Listed below are the band gap, density and volume per atom of 9 crystals of space group P6_3mc, each of them calculated at the PW91 level with SIESTA 5.4.2.

| crystal | band gap (eV) | density (g/cm³) | volume per atom (Å³) |
|---|---|---|---|
| TiAlWC | 0.000 | 8.28 | 13.580 |
| LuPdGe | 0.000 | 10.15 | 19.301 |
| LuAuGe | 0.000 | 11.99 | 20.527 |
| TiRuWC | 0.000 | 11.11 | 12.888 |
| MgZn2O3 | 1.492 | 4.61 | 12.196 |
| MgS | 3.308 | 1.98 | 23.683 |
| CdS | 1.173 | 4.56 | 26.315 |
| Al2GaN3 | 3.087 | 4.14 | 11.081 |
| LuCdGe | 0.000 | 9.24 | 21.557 |

The largest volume per atom in the table is found for CdS, namely 26.315 Å³, and the smallest for Al2GaN3, namely 11.081 Å³. The density offers little guidance as to the volume per atom here, since the two show no clear connection across the table. The relation used here is that density equals mean atomic mass over volume per atom, with the result in g/cm³ obtained by multiplying by 1.6605 when mass is in u and volume in Å³. With PW91, band gaps generally come out smaller than in measurements. Volumes calculated with PW91 tend to be slightly larger than measured ones, which makes the resulting densities slightly too low.